The following 11 crystals of space group P6_3mc were calculated with LAK in VASP. The table gives their band gaps. Before the present calculations, each structure was relaxed with PBE. The mean atomic mass is not a calculated result but follows directly from the formula.

```
crystal   band gap (eV)  mean atomic mass (u)
MgTe               3.25                  76.0
ZnS                3.09                  48.7
TiSiC2             1.39                  25.0
BaIn2SbP           0.46                 103.9
SrIn2SbP           0.44                  94.0
CaIn2SbP           0.35                  84.5
Ge3Pb              0.00                 106.3
Ti2AlN3            0.00                  27.5
MgIn2SbP           0.00                  81.3
Ti2VSiC2           0.00                  33.1
GeSn2C             0.00                  80.5
```

The band gap increases monotonically along the group series MgIn2SbP 0.00 eV, CaIn2SbP 0.35 eV, SrIn2SbP 0.44 eV, BaIn2SbP 0.46 eV. Knowing the mean atomic mass of a crystal here says little about its band gap.

The calculations say nothing about whether all of these crystals can be made, and some of them exist only on paper.